Table of effective electron mass and band gap, crystals of two elements

This entry records calculated effective electron mass and band gap for 8 crystals of two elements. All values were obtained with PBE+U as implemented in SIESTA. Prior to these calculations, all structures had been relaxed using PBE.

| crystal | structure | electron mass (mₑ) | band gap (eV) |
|---|---|---|---|
| SiO2 | C222_1 | 2.7 | 6.38 |
| HfO2 | P4_2/nmc | 0.9 | 4.65 |
| ZrO2 | P4_2/nmc | 0.8 | 3.95 |
| TiO2 | C222_1 | 1.2 | 3.65 |
| GeO2 | C222_1 | 0.8 | 3.30 |
| TiO2 | P4_2/nmc | 0.9 | 2.83 |
| SnO2 | C222_1 | 0.8 | 2.19 |
| SnO2 | P4_2/nmc | 0.1 | 0.66 |

The band gap ranges from 0.66 eV for SnO2 (P4_2/nmc) to 6.38 eV for SiO2. There is a general tendency for the band gap to be larger in crystals whose effective electron mass is larger. Comparing TiO2 (P4_2/nmc) with ZrO2 gives a counterexample. The effective electron mass is larger for TiO2 (P4_2/nmc) (0.9 mₑ against 0.8 mₑ), while the band gap is smaller (2.83 eV against 3.95 eV). For SiO2 6.38 eV, GeO2 3.30 eV, SnO2 (C222_1) 2.19 eV, which differ only by one element taken down its group, the band gap falls from each member to the next.